For this exercise we calculated the density, mean nearest-neighbour distance and density of states near the Fermi level of 6 crystals of space group P3m1 that contain nitrogen with PBE+D3, using CP2K, and collected the results in the table. Unlike the other values, the mean atomic mass needs no calculation beyond the formula.

```
crystal	density (g/cm³)	mean nearest-neighbour distance (Å)	DOS within 0.2 eV of the Fermi level (states/eV per atom)	mean atomic mass (u)
Ga2InSbN2	6.40	2.1427	0.232	67
In2AsN	6.00	2.3188	0.204	80
GaInAsN	5.83	2.1558	0.112	68
AlIn2AsN2	5.70	2.1149	0.272	60
Ga2AsN	5.54	2.1112	0.145	57
In2PN	5.48	2.2929	0.127	69
```

If you rank the crystals by mean atomic mass and then by mean nearest-neighbour distance, you get the same list twice. The mean nearest-neighbour distance is largest for In2AsN, at 2.3188 Å, and smallest for Ga2AsN, at 2.1112 Å.